This table reports calculated effective electron mass, effective hole mass and volume per atom for 11 crystals of space group P2/m. The calculations were made with r2SCAN+D3(BJ) in VASP 6.6.1.

| crystal | electron mass (mₑ) | hole mass (mₑ) | volume per atom (Å³) |
|---|---|---|---|
| Bi4Te4SeS | 0.1 | 0.2 | 32.4 |
| BiSbTeSe2 | 0.1 | 0.3 | 29.8 |
| ZrPtSn2Se8 | 0.5 | 0.5 | 25.4 |
| HfSeS | 0.5 | 0.3 | 23.7 |
| HfPtSe4 | 0.3 | 0.4 | 23.4 |
| ZrSn3S8 | 0.5 | 0.6 | 23.0 |
| PtSnSe2S2 | 0.6 | 0.5 | 22.5 |
| BaSrTl4O4 | 0.3 | 0.6 | 21.5 |
| ZrPtS4 | 0.4 | 0.6 | 20.6 |
| HfPtS4 | 0.5 | 0.7 | 20.5 |
| ZnCdH4O4 | 0.3 | 1.2 | 8.8 |

The table shows a general trend of smaller volumes per atom in crystals with larger effective hole masses. ZrPtSn2Se8 does not fit this tendency: its effective hole mass is larger than that of HfPtSe4 (0.5 mₑ against 0.4 mₑ), yet its volume per atom is larger (25.4 Å³ against 23.4 Å³). Of the crystals in the table, Bi4Te4SeS has the largest volume per atom (32.4 Å³) and ZnCdH4O4 the smallest (8.8 Å³).